Listed below are the density of states near the Fermi level and volume per atom of 14 crystals that contain iodine, as obtained from calculations at the PBE level with VASP 6.6.1.

```
crystal	structure	DOS within 0.2 eV of the Fermi level (states/eV per atom)	volume per atom (Å³)
RbSe4I	F-43m	1.680	48.510
Cs2MnCoI6	P-3m1	0.633	40.937
Cs2AlAuI6	P4/mmm	0.105	40.794
MnZnPI	P3m1	0.241	23.525
ScCu2IN2	I-4m2	0.326	14.710
SnSb2P2I2	R3m	0.607	29.011
Ba2SbI	P4/mmm	0.166	45.151
Sc2PI3	P4/mmm	0.456	30.336
K3ErI6	Fm-3m	0.853	51.478
Mg2CdPI2Cl	P4/mmm	0.099	26.999
La2Ru2I	P6_3/mmc	1.031	29.247
Co2PI	P-6m2	0.808	15.985
NaPb2Se6I	Fm-3m	0.742	29.780
NaPb2S6I	Fm-3m	0.865	25.351
```

Among the crystals in the table, RbSe4I has the highest density of states near the Fermi level, at 1.680 states/eV per atom, and Mg2CdPI2Cl has the lowest density of states near the Fermi level, at 0.099 states/eV per atom. Within this set, the density of states near the Fermi level offers no reliable guide to the volume per atom. A comparison of K3ErI6 and NaPb2S6I shows that a nearly equal density of states near the Fermi level (0.853 states/eV per atom, 0.865 states/eV per atom) can go with a clearly different volume per atom (51.478 Å³, 25.351 Å³). It is known that PBE slightly overestimates volumes and, accordingly, underestimates densities.